Reading a table of crystals of space group Cm: mean nearest-neighbour distance, formation energy, density and density of states near the Fermi level

Here 11 crystals of space group Cm are set out with their mean nearest-neighbour distance, formation energy, density and density of states near the Fermi level. None of these figures is measured: each was computed with PBE+D3(BJ) in VASP.

| crystal | mean nearest-neighbour distance (Å) | formation energy (eV/atom) | density (g/cm³) | DOS within 0.2 eV of the Fermi level (states/eV per atom) |
|---|---|---|---|---|
| ZrTaSnS6 | 2.4991 | −1.071 | 5.076 | 0.244 |
| VSn2Se5S | 2.5005 | −0.445 | 5.601 | 0.307 |
| InBPN | 1.7001 | 0.280 | 4.411 | 0.332 |
| Bi2Sb2P3I3 | 2.7140 | 0.040 | 6.203 | 0.332 |
| MoSnS4 | 2.4395 | −0.449 | 4.836 | 0.335 |
| NbWO4 | 2.0395 | −2.087 | 7.894 | 0.341 |
| SrZrC2I2 | 2.2735 | −0.797 | 5.218 | 0.352 |
| NbWS4 | 2.4173 | −1.055 | 6.309 | 0.447 |
| NbWSe4 | 2.5464 | −0.700 | 8.108 | 0.495 |
| NbWTe4 | 2.7318 | −0.251 | 8.828 | 0.518 |
| TaMoSe4 | 2.5517 | −0.736 | 8.107 | 0.529 |

No crystal in the table exceeds the density of states near the Fermi level of TaMoSe4, which is 0.529 states/eV per atom, and none falls below that of ZrTaSnS6, which is 0.244 states/eV per atom. Crystals with a higher density tend, on the whole, to have a higher density of states near the Fermi level as well. This does not hold for every pair. Although the density of VSn2Se5S (5.601 g/cm³) is higher than that of MoSnS4 (4.836 g/cm³), the density of states near the Fermi level of VSn2Se5S is lower: 0.307 states/eV per atom against 0.335 states/eV per atom. Bi2Sb2P3I3 and NbWS4 have almost the same density, 6.203 g/cm³ and 6.309 g/cm³, but clearly different densities of states near the Fermi level: 0.332 states/eV per atom and 0.447 states/eV per atom. The 3 crystals that contain tin have a mean density of states near the Fermi level of 0.295 states/eV per atom, while the others average 0.418 states/eV per atom.